Table of formation energy, mean nearest-neighbour distance and density for crystals of three elements

For 17 crystals of three elements, the formation energy, mean nearest-neighbour distance and density were calculated with PBE+D3(BJ). The program used was VASP 6.6.1. The table below shows the results. The mean atomic mass in the table is not a result of the calculations. It follows directly from the chemical formula.

| crystal | structure | mean atomic mass (u) | formation energy (eV/atom) | mean nearest-neighbour distance (Å) | density (g/cm³) |
|---|---|---|---|---|---|
| CdPbO2 | Pmma | 87.9 | −0.975 | 2.35 | 9.34 |
| Bi5SbTe6 | P3m1 | 161.0 | −0.175 | 3.09 | 8.05 |
| Cu3SbP | Pmm2 | 68.7 | 0.109 | 2.37 | 6.94 |
| BaZrTe6 | Amm2 | 124.3 | −0.701 | 3.09 | 6.79 |
| VWS4 | R3m | 60.5 | −0.971 | 2.37 | 5.99 |
| ScSbSe3 | Pnma | 80.7 | −0.960 | 2.69 | 5.77 |
| Mo3SeS5 | Cm | 58.6 | −0.953 | 2.41 | 5.53 |
| GaCuO2 | Cmmm | 41.3 | −1.101 | 1.93 | 5.41 |
| Ga2PN | Amm2 | 46.1 | 0.045 | 1.96 | 4.69 |
| ZrMoS4 | Cm | 52.6 | −1.133 | 2.44 | 4.64 |
| CdH2O2 | P3m1 | 29.3 | −0.890 | 1.23 | 4.58 |
| NbFeS4 | P3m1 | 46.2 | −0.784 | 2.37 | 4.47 |
| MgSnP2 | R3m | 51.2 | −0.232 | 2.48 | 3.44 |
| ScTaCl8 | P2 | 51.0 | −1.708 | 2.34 | 3.20 |
| Al2PN | R3m | 24.7 | −0.694 | 2.02 | 2.76 |
| Mg3CuCl8 | P2/m | 35.0 | −1.613 | 2.47 | 2.71 |
| ScB2N3 | P-6m2 | 18.1 | −0.335 | 1.66 | 2.67 |

The mean nearest-neighbour distance and the mean atomic mass tend to rise together: a larger mean nearest-neighbour distance usually goes with a higher mean atomic mass. Compare MgSnP2 and CdPbO2. MgSnP2 has the larger mean nearest-neighbour distance, 2.48 Å against 2.35 Å. Its mean atomic mass, however, is lower: 51.2 u against 87.9 u.